# Maximum shift of a host atom, gap between filled and empty levels, outward shift of the neighbours and maximum atomic spin moment calculated for point defects in crystals that contain gallium

The following table reports calculated maximum shift of a host atom, gap between filled and empty levels, outward shift of the neighbours and maximum atomic spin moment for 8 point defects in crystals that contain gallium, obtained with r2SCAN+D3(BJ)-ATM in the unnamed plane-wave code.

```
crystal     crystal structure                                      defect  max. shift of a host atom (Å)  gap between filled and empty levels (eV)  mean outward shift of neighbours (Å)  max. spin moment of an atom (μB)
GaCuO2                   R-3m                Ga vacancy, cell of 27 atoms                           0.20                                       0.0                                   0.2                              0.34
ScGaCu2O4               P-3m1                Ga vacancy, cell of 31 atoms                           0.22                                       0.0                                   0.2                              0.23
Ga4CdO7                  C2/c  Ga vacancy (site 2 of 2), cell of 23 atoms                           0.54                                       1.0                                   0.2                              0.79
Al2Ga2SnO8               C2/m                Ga vacancy, cell of 38 atoms                           0.31                                       0.1                                   0.2                              0.81
MgGa2GeN4                 I-4                Mg vacancy, cell of 39 atoms                           0.09                                       0.0                                   0.1                              0.31
GaInCu2O4                Pmma  Cu vacancy (site 2 of 2), cell of 31 atoms                           0.06                                       0.0                                   0.1                              0.17
Ga3InCu4O8               P2/m  Cu vacancy (site 1 of 2), cell of 31 atoms                           0.09                                       0.0                                   0.1                              0.15
AlGaB4N6                   Cm   N vacancy (site 6 of 6), cell of 35 atoms                           0.40                                       0.2                                   0.0                              0.09
```

Among the crystals considered, the Ga vacancy in Ga4CdO7 has the largest maximum shift of a host atom (0.54 Å), whereas the Cu vacancy in GaInCu2O4 has the smallest maximum shift of a host atom (0.06 Å). A larger maximum shift of a host atom is, for most of the crystals, accompanied by a larger gap between filled and empty levels. Separating the 4 crystals that contain copper from the rest gives mean values of the maximum shift of a host atom of 0.14 Å and 0.34 Å, respectively.